Table of gap between filled and empty levels and maximum atomic spin moment for point defects in crystals that contain oxygen

I ran r2SCAN+rVV10 calculations in VASP for 7 point defects in crystals that contain oxygen, and the table collects their gap between filled and empty levels and maximum atomic spin moment. All structures come from an earlier relaxation with rev-vdW-DF2.

```
crystal	crystal structure	defect	gap between filled and empty levels (eV)	max. spin moment of an atom (μB)
MnH2O2	C2/m	Bi-doped, cell of 30 atoms	0.61	4.6
CrAlCl2O2	Pmm2	Mn-doped, cell of 24 atoms	0.39	3.8
SiO2	I4/mcm	Si vacancy, cell of 23 atoms	0.32	0.8
LiHO	P4/nmm	Mn-doped, cell of 48 atoms	0.29	4.0
AlCoBi2O6	Pmm2	O vacancy (next to 2 Al), cell of 29 atoms	0.04	2.8
NiH2O2	P-3m1	Ni vacancy, +0.75% biaxial strain in the (0001) plane, cell of 44 atoms	0.00	1.7
Mg3H4O5	P-3m1	Mg vacancy (site 2 of 2), cell of 47 atoms	0.00	0.3
```

Sorting by maximum atomic spin moment puts the crystals roughly, but not exactly, in order of rising gap between filled and empty levels. One case against the trend: for the O vacancy in AlCoBi2O6 the maximum atomic spin moment is 2.8 μB and the gap between filled and empty levels is 0.04 eV, for the Si vacancy in SiO2 the maximum atomic spin moment is 0.8 μB and the gap between filled and empty levels is 0.32 eV. The larger maximum atomic spin moment here comes with the smaller gap between filled and empty levels.